**Calculated band gaps of crystals that contain boron**

The band gaps of 10 crystals that contain boron were calculated with SCAN, using VASP, and are collected in the table. The crystal structures had previously been relaxed with r2SCAN. Unlike the other columns, the mean atomic mass comes directly from the formula.

\begin{tabular}{lrr}
\hline
crystal & band gap (eV) & mean atomic mass (u) \\
\hline
Hf3B2 (P4/mbm) & 0.00 & 111.42 \\
LaScB2Te6 (R-3) & 1.08 & 97.11 \\
GaIn2B3Sb6 (P3m1) & 0.00 & 88.53 \\
Cd3Ge3B2C2 (P-6m2) & 0.00 & 60.08 \\
YNi4B (P6/mmm) & 0.00 & 55.75 \\
AlGaInBP4 (Pm) & 0.94 & 43.28 \\
Al2B2SbP3 (Amm2) & 0.17 & 36.28 \\
Al4B4SbAsP6 (Imm2) & 0.25 & 33.36 \\
Al3BAsP3 (Pmm2) & 1.12 & 32.45 \\
AlInB2N4 (Cm) & 1.29 & 27.43 \\
\hline
\end{tabular}

The mean band gap is 0.75 eV over the 5 crystals that contain aluminium and 0.22 eV over the remainder. Crystals with a higher mean atomic mass mostly have a smaller band gap. LaScB2Te6 and YNi4B go against this: LaScB2Te6 has the higher mean atomic mass (97.11 u against 55.75 u), yet its band gap is larger (1.08 eV against 0.00 eV). Not every crystal here need be one that can be made, since some exist only on paper, and the calculations do not settle this.